### Calculated minimum direct gaps of crystals of three elements

Calculations with r2SCAN+rVV10 in VASP provide the minimum direct gaps of the 8 crystals of three elements shown in the table below. The crystal structures had been relaxed beforehand with r2SCAN. Unlike the other quantities, the mean atomic mass is not calculated but derived from the chemical formula.

| crystal | structure | mean atomic mass (u) | minimum direct gap (eV) |
|---|---|---|---|
| ZnSiN2 | P3m1 | 30 | 1.15 |
| Zn3Te2S | P3m1 | 81 | 0.82 |
| AlIn3As4 | P3m1 | 84 | 0.52 |
| Cd2TeSe | R3m | 108 | 0.59 |
| BiSbO4 | Cmmm | 66 | 2.38 |
| CsReO4 | I4_1/amd | 64 | 4.59 |
| Ga3InP4 | P-4m2 | 56 | 1.75 |
| MgHgSe2 | R3m | 96 | 0.60 |

The minimum direct gap is largest for CsReO4, at 4.59 eV, and smallest for AlIn3As4, at 0.52 eV. Crystals with a larger minimum direct gap tend, on the whole, to have a lower mean atomic mass. BiSbO4 departs from this trend. Its minimum direct gap is larger than that of ZnSiN2 (2.38 eV against 1.15 eV), yet its mean atomic mass is higher (66 u against 30 u).